Mean nearest-neighbour distance, density of states near the Fermi level and density for a set of crystals of space group Cmm2

This entry covers 9 crystals of space group Cmm2. Their mean nearest-neighbour distance, density of states near the Fermi level and density were calculated with PBEsol, using SIESTA. Mean atomic masses are taken from the formulas.

```
crystal     mean atomic mass (u)  mean nearest-neighbour distance (Å)  DOS within 0.2 eV of the Fermi level (states/eV per atom)  density (g/cm³)
AlGa3Sb2N2                    63                                2.145                                                        0.3              5.6
TaNbWMo3                     124                                2.731                                                        0.5             12.8
AlIn3Sb2N2                    80                                2.235                                                        0.3              6.0
TaNbAgMo3                    112                                2.734                                                        0.8             11.4
TaNbAlMo3                     98                                2.712                                                        0.5             10.2
TiTaNbMo3                    102                                2.712                                                        0.9             10.5
TaNbNiMo3                    103                                2.608                                                        0.8             11.3
Zr2V3W4Mo                    117                                2.615                                                        1.0             12.3
AlGa3As2N2                    52                                2.115                                                        0.1              5.2
```

Of all entries, Zr2V3W4Mo shows the highest density of states near the Fermi level (1.0 states/eV per atom). The lowest density of states near the Fermi level belongs to AlGa3As2N2 (0.1 states/eV per atom). The density and the density of states near the Fermi level tend to rise together. Some crystals do not follow this. TaNbWMo3 and TiTaNbMo3 do not fit the tendency. The density is 12.8 g/cm³ for TaNbWMo3 and 10.5 g/cm³ for TiTaNbMo3. The density of states near the Fermi level is 0.5 states/eV per atom for TaNbWMo3 and 0.9 states/eV per atom for TiTaNbMo3, so the density of states near the Fermi level of TaNbWMo3 is lower. The mean density of states near the Fermi level is 0.8 states/eV per atom for the 6 crystals that contain molybdenum. It is 0.2 states/eV per atom for the remaining ones.